The table below lists the density, volume per atom and formation energy of 9 crystals that contain nitrogen, calculated with r2SCAN in VASP. The mean atomic mass is determined by the formula of each crystal and is therefore independent of the calculations.

| crystal | structure | mean atomic mass (u) | density (g/cm³) | volume per atom (Å³) | formation energy (eV/atom) |
|---|---|---|---|---|---|
| YSc2InN4 | P4/mmm | 44 | 5.7 | 12.659 | -1.53 |
| ZrTiNb4N6 | C2 | 50 | 7.6 | 10.787 | -1.45 |
| Ta5NbN6 | P-62m | 90 | 13.1 | 11.412 | -1.37 |
| Ta3Nb3CN5 | Pm | 75 | 10.8 | 11.555 | -1.23 |
| Ta3WN4 | P-6m2 | 98 | 15.2 | 10.659 | -1.06 |
| AlGa6InN8 | P1 | 42 | 5.9 | 11.780 | -0.71 |
| NbMo5N6 | C2/m | 55 | 9.0 | 10.140 | -0.64 |
| In6As5N | P31m | 90 | 5.8 | 25.834 | -0.29 |
| Ga6Sb2P3N | P3m1 | 64 | 5.0 | 21.408 | -0.20 |

Ta3WN4 shows the highest density in the set, 15.2 g/cm³, while the lowest density, 5.0 g/cm³, is found for Ga6Sb2P3N. For most pairs of crystals in the table, the one with the larger volume per atom has the lower density. One departure from the trend concerns Ta5NbN6 and NbMo5N6. With 11.412 Å³ against 10.140 Å³, Ta5NbN6 has the larger volume per atom, but its density (13.1 g/cm³) is higher than that of NbMo5N6 (9.0 g/cm³). The atoms of Ta5NbN6 are heavier on average than those of NbMo5N6, at 90 u against 55 u. This is why Ta5NbN6 has the higher density although its volume per atom is larger. The comparison of Ta3Nb3CN5 with ZrTiNb4N6 gives a further exception. With 11.555 Å³, the volume per atom of Ta3Nb3CN5 is larger than the 10.787 Å³ of ZrTiNb4N6, whereas the density of Ta3Nb3CN5, at 10.8 g/cm³, is higher than that of ZrTiNb4N6, at 7.6 g/cm³. The higher density of Ta3Nb3CN5 despite its larger volume per atom is explained by its heavier atoms: the mean atomic mass is 75 u, compared with 50 u for ZrTiNb4N6. With volume per atom values of 11.555 Å³ and 11.780 Å³, Ta3Nb3CN5 and AlGa6InN8 are almost indistinguishable in this respect, whereas their density values, 10.8 g/cm³ and 5.9 g/cm³, are clearly distinct. The 3 crystals that contain tantalum have a mean density of 13.0 g/cm³, compared with 6.5 g/cm³ for the remaining ones.